This table contains calculated values of ionisation energy, electron affinity and minimum direct gap for 12 films with (001) faces. All calculations were done in GPAW 26.7.0 using PBE0@PBE. The geometries were taken from earlier relaxations with r2SCAN.

```json
[
  {"crystal": "BaCl2(001)", "crystal structure": "Pnma", "film": "4.7 Å", "ionisation energy (eV)": 9.162, "electron affinity (eV)": 1.3, "minimum direct gap (eV)": 7.896},
  {"crystal": "SiO2(001)", "crystal structure": "P4_12_12", "film": "8.9 Å", "ionisation energy (eV)": 9.810, "electron affinity (eV)": 3.4, "minimum direct gap (eV)": 6.450},
  {"crystal": "MgO(001)", "crystal structure": "rock salt", "film": "6.3 Å", "ionisation energy (eV)": 6.884, "electron affinity (eV)": 1.1, "minimum direct gap (eV)": 5.768},
  {"crystal": "NaIO4(001)", "crystal structure": "I4_1/a", "film": "8.8 Å", "ionisation energy (eV)": 9.970, "electron affinity (eV)": 4.8, "minimum direct gap (eV)": 5.202},
  {"crystal": "AgCl(001)", "crystal structure": "rock salt", "film": "22.2 Å", "ionisation energy (eV)": 7.036, "electron affinity (eV)": 3.8, "minimum direct gap (eV)": 4.581},
  {"crystal": "TaNO(001)", "crystal structure": "P2_1/c", "film": "10.3 Å", "ionisation energy (eV)": 8.030, "electron affinity (eV)": 4.2, "minimum direct gap (eV)": 3.904},
  {"crystal": "Ge(001)", "crystal structure": "diamond", "film": "4.3 Å, H-capped", "ionisation energy (eV)": 6.243, "electron affinity (eV)": 2.4, "minimum direct gap (eV)": 3.883},
  {"crystal": "BaSe(001)", "crystal structure": "rock salt", "film": "16.7 Å", "ionisation energy (eV)": 5.243, "electron affinity (eV)": 1.8, "minimum direct gap (eV)": 3.488},
  {"crystal": "KSbS2(001)", "crystal structure": "C2/c", "film": "8.8 Å", "ionisation energy (eV)": 5.442, "electron affinity (eV)": 2.6, "minimum direct gap (eV)": 2.815},
  {"crystal": "Li4HN(001)", "crystal structure": "I4_1/a", "film": "12.3 Å", "ionisation energy (eV)": 3.604, "electron affinity (eV)": 1.0, "minimum direct gap (eV)": 2.766},
  {"crystal": "Hf2N2O(001)", "crystal structure": "C2/c", "film": "9.6 Å", "ionisation energy (eV)": 3.750, "electron affinity (eV)": 1.3, "minimum direct gap (eV)": 2.632},
  {"crystal": "PbSe(001)", "crystal structure": "rock salt", "film": "15.4 Å", "ionisation energy (eV)": 5.046, "electron affinity (eV)": 3.3, "minimum direct gap (eV)": 1.735}
]
```

The minimum direct gap and the ionisation energy tend to increase together: crystals with a larger minimum direct gap mostly have a higher ionisation energy. This does not hold for BaCl2(001) and NaIO4(001): BaCl2(001) has the larger minimum direct gap of the two, 7.896 eV compared with 5.202 eV, while its ionisation energy of 9.162 eV is lower than the 9.970 eV of NaIO4(001). With 7.896 eV, BaCl2(001) has the largest minimum direct gap in the table, while PbSe(001) has the smallest, 1.735 eV.